For 7 crystals of space group I4/mmm, volume per atom, bulk modulus and longitudinal speed of sound were computed using r2SCAN+rVV10 in VASP, and the results are collected below. Mean atomic mass follows from the chemical formula alone and is given for comparison.

```
crystal      volume per atom (Å³)  mean atomic mass (u)  bulk modulus (GPa)  longitudinal speed of sound (km/s)
Zr2Pd                        19.8                    96              133.65                                 5.0
CrSi2                        11.6                    36              220.20                                 9.6
TaSi2                        14.5                    79              193.86                                 6.7
Al2Ru                        13.7                    52              187.39                                 7.7
PdBi2                        24.7                   175               60.45                                 2.6
Hf2Pd                        19.0                   154              149.57                                 4.1
Ba2ScGaO4F2                  13.5                    49              137.04                                 6.4
```

In general, the longitudinal speed of sound falls as the mean atomic mass rises, with a few departures. Compare TaSi2 with Ba2ScGaO4F2. The mean atomic mass of TaSi2 is 79 u, that of Ba2ScGaO4F2 49 u, and yet the longitudinal speed of sound of TaSi2 (6.7 km/s) is higher than that of Ba2ScGaO4F2 (6.4 km/s). Of all entries, CrSi2 has the highest longitudinal speed of sound (9.6 km/s) and PdBi2 the lowest (2.6 km/s). Averaged over the 3 crystals that contain palladium, the longitudinal speed of sound is 3.9 km/s, against 7.6 km/s for the rest.